### Calculated values of formation energy, density, density of states near the Fermi level and volume per atom: crystals of space group P4mm

This entry collects formation energy, density, density of states near the Fermi level and volume per atom for 8 crystals of space group P4mm. The values come from PBEsol calculations carried out in VASP.

| crystal | formation energy (eV/atom) | density (g/cm³) | DOS within 0.2 eV of the Fermi level (states/eV per atom) | volume per atom (Å³) |
|---|---|---|---|---|
| Ni3Pd2Pt3 | -0.0048 | 15.2 | 1.59 | 13.28 |
| Co2Ni2PdPt3 | -0.0519 | 15.0 | 1.28 | 12.82 |
| ScMnCoMo | -0.0435 | 7.6 | 0.91 | 13.84 |
| ScMnBC | -0.2058 | 4.8 | 0.71 | 10.66 |
| Mn2Au2SbAs | 0.1082 | 11.0 | 0.52 | 17.65 |
| InCuSn | 0.0934 | 8.1 | 0.41 | 20.35 |
| ZnInCdNi | 0.0297 | 8.9 | 0.34 | 16.38 |
| In3Au3As2N2 | 0.5010 | 9.7 | 0.33 | 19.14 |

The largest volume per atom here belongs to InCuSn (20.35 Å³), and the smallest to ScMnBC (10.66 Å³). As a rule, though not always, a higher formation energy comes with a larger volume per atom. Ni3Pd2Pt3 and ScMnCoMo run against this trend. The formation energy of Ni3Pd2Pt3 is higher (-0.0048 eV/atom versus -0.0435 eV/atom), while its volume per atom is smaller (13.28 Å³ versus 13.84 Å³). Crystals that contain indium, of which there are 3, have a mean volume per atom of 18.62 Å³. The rest average 13.65 Å³.